Maximum shift of a host atom, defect formation energy and outward shift of the neighbours for a set of point defects in crystals that contain gallium

This table gives calculated values of the maximum shift of a host atom, defect formation energy and outward shift of the neighbours for 7 point defects in crystals that contain gallium. All values come from PBE calculations run in VASP.

| crystal | crystal structure | defect | max. shift of a host atom (Å) | defect formation energy (eV) | mean outward shift of neighbours (Å) |
|---|---|---|---|---|---|
| AlGaPN | P3m1 | Al-on-Ga antisite, cell of 36 atoms | 0.07 | -1.2 | -0.07 |
| GaInBAs3 | P3m1 | Ga-on-In antisite, cell of 24 atoms | 0.20 | -0.6 | -0.12 |
| MgGa2O4 | spinel | Mg-on-Ga antisite, cell of 28 atoms | 0.07 | 0.5 | 0.06 |
| Ga2SbAs | P-4m2 | As-on-Ga antisite, cell of 32 atoms | 0.20 | 1.4 | 0.10 |
| Nb4GaSe8 | F-43m | Nb vacancy, cell of 25 atoms | 0.15 | 2.8 | 0.00 |
| InGaZnO4 | R3m | O vacancy (next to 1 Ga and 3 In), cell of 27 atoms | 0.16 | 4.1 | 0.01 |
| GaInO3 | P6_3/mmc | In vacancy, cell of 29 atoms | 0.25 | 8.6 | 0.25 |

Of all crystals in the table, the In vacancy in GaInO3 has the largest outward shift of the neighbours (0.25 Å), and the Ga-on-In antisite in GaInBAs3 has the smallest outward shift of the neighbours (-0.12 Å). If you compare the defect formation energy and the outward shift of the neighbours column, you will see that a higher defect formation energy mostly goes with a larger outward shift of the neighbours.

Not every pair fits. Take the Nb vacancy in Nb4GaSe8 (defect formation energy 2.8 eV, outward shift of the neighbours 0.00 Å) and the Mg-on-Ga antisite in MgGa2O4 (defect formation energy 0.5 eV, outward shift of the neighbours 0.06 Å): the Nb vacancy in Nb4GaSe8 has the higher defect formation energy, yet its outward shift of the neighbours is smaller. Among the crystals in the table, 3 contain oxygen. Their mean outward shift of the neighbours is 0.11 Å, compared with -0.02 Å for all others. We treat the defects as neutral and take the pure elements as the source and sink for the exchanged atoms.